Using SevenNet 0.13.0 with SevenNet-0, we computed the substitution energy and distance to the site's neighbours of 17 lead-doped crystals. The table gives the values.

```
crystal	crystal structure	defect	substitution energy (eV)	mean distance to neighbours (Å)
CaPd2Ge2	I4/mmm	Pb-doped, cell of 25 atoms	0.79	2.86
ZnSe	wurtzite	Pb-doped, cell of 36 atoms	1.22	2.83
TiAlO3	R-3	Pb-doped, cell of 40 atoms	4.80	2.41
K2NaInP2	C2/c	Pb-doped, cell of 24 atoms	0.67	2.83
Sc2InN3	P-3m1	Pb-doped, +3% biaxial strain in the (0001) plane, cell of 24 atoms	1.90	2.44
GaInSbP	P3m1	Pb-doped, cell of 36 atoms	0.70	2.88
AlInO3	R3c	Pb-doped, cell of 40 atoms	2.15	2.31
ScGa2InO6	R3	Pb-doped, cell of 40 atoms	2.06	2.32
MgPt5P	P4/mmm	Pb-doped, cell of 28 atoms	2.10	2.91
AlGa2In2P5	R3m	Pb-doped, cell of 30 atoms	1.15	2.65
HfTaMoSi6	P2	Pb-doped, cell of 36 atoms	4.13	2.91
Ti2InFe4As	R-3m	Pb-doped, cell of 32 atoms	1.03	2.81
TiNbInC	P-6m2	Pb-doped, cell of 32 atoms	0.68	3.13
AlP	wurtzite	Pb-doped, cell of 36 atoms	2.30	2.67
LaAlO3	I4/mcm	Pb-doped, cell of 40 atoms	8.42	2.14
Mg	hcp	Pb-doped, cell of 36 atoms	-0.08	3.24
BiSbTe2Se	–	Pb-doped, sheet, cell of 20 atoms	-0.05	3.16
```

There was a general trend in the table for the substitution energy to be lower when the distance to the site's neighbours was larger. Pb-doped HfTaMoSi6 and Pb-doped AlGa2In2P5 went against the tendency. The distance to the site's neighbours was larger for Pb-doped HfTaMoSi6 (2.91 Å) than for Pb-doped AlGa2In2P5 (2.65 Å), while the substitution energy of Pb-doped HfTaMoSi6 (4.13 eV) was higher than that of Pb-doped AlGa2In2P5 (1.15 eV). The 4 crystals that contain oxygen had a mean distance to the site's neighbours of 2.29 Å, the others one of 2.87 Å. Defect energies are for neutral defects, with atoms exchanged with the pure elements.